**Table: change in volume per atom and gap between filled and empty levels of point defects in crystals that contain aluminium**

This table covers 11 point defects in crystals that contain aluminium. It shows change in volume per atom and gap between filled and empty levels. These were computed with PBEsol, using the unnamed plane-wave code.

| crystal | crystal structure | defect | change in volume (%) | gap between filled and empty levels (eV) |
|---|---|---|---|---|
| AlAgO2 | P6_3/mmc | Tl-doped, cell of 32 atoms | 5.5 | 1.14 |
| AlAs | zinc blende | 12.5% Bi | 4.4 | 0.61 |
| TiAl2O5 | Cmcm | Cd-doped, cell of 48 atoms | 3.2 | 0.19 |
| AlIn3P4 | P-42m | Pb-doped, −2.4% biaxial strain in the (001) plane, cell of 32 atoms | 2.0 | 0.00 |
| MgAl2O4 | Cmcm | Cd-doped, cell of 70 atoms | 2.0 | 0.18 |
| Al2PbO4 | Ama2 | Ge-doped, cell of 42 atoms | 0.4 | 0.00 |
| Al2Ru | Fddd | Ir-doped, cell of 48 atoms | 0.2 | 0.00 |
| Al5In2Sb6As | Cm | Ga-doped, cell of 28 atoms | -0.1 | 0.48 |
| Al4SeC2S | I-4 | Cl-doped, cell of 64 atoms | -0.3 | 0.00 |
| Sc4AlN5 | Immm | 10% O | -0.4 | 0.00 |
| BaLaAlS4 | P2_1/m | Gd-doped, cell of 28 atoms | -0.7 | 1.28 |

In this table, gap between filled and empty levels and change in volume per atom show no clear relation.